Below are the mean nearest-neighbour distance, surface energy and work function of 7 films with (010) faces. All values were calculated with PBE using CP2K 2026.2.

```
crystal,crystal structure,film,mean nearest-neighbour distance (Å),surface energy (J/m²),work function (eV)
VCoSi(010),Pnma,8.8 Å,2.297,3.049,4.7
TaNbAsP(010),Imm2,10.2 Å,2.537,2.478,4.7
TiTaSi4(010),P2/c,8.6 Å,2.557,2.349,4.3
NiPdSi2(010),Pmn2_1,5.4 Å,2.352,1.656,4.9
YNi(010),Pnma,6.2 Å,2.616,1.290,3.4
PdPtGe2(010),Pmn2_1,5.8 Å,2.533,1.275,4.5
Hg(010),bcc,8.5 Å,3.360,0.105,3.9
```

NiPdSi2(010) comes out on top for work function with 4.9 eV, while YNi(010) sits at the bottom with 3.4 eV. As a rough rule here, the larger the work function, the smaller the mean nearest-neighbour distance. A case that breaks the pattern is TaNbAsP(010) next to PdPtGe2(010). Its work function is larger, 4.7 eV compared with 4.5 eV, and still its mean nearest-neighbour distance is larger, 2.537 Å compared with 2.533 Å. The mean work function is 4.6 eV among the 3 crystals that contain silicon and 4.1 eV among those that don't.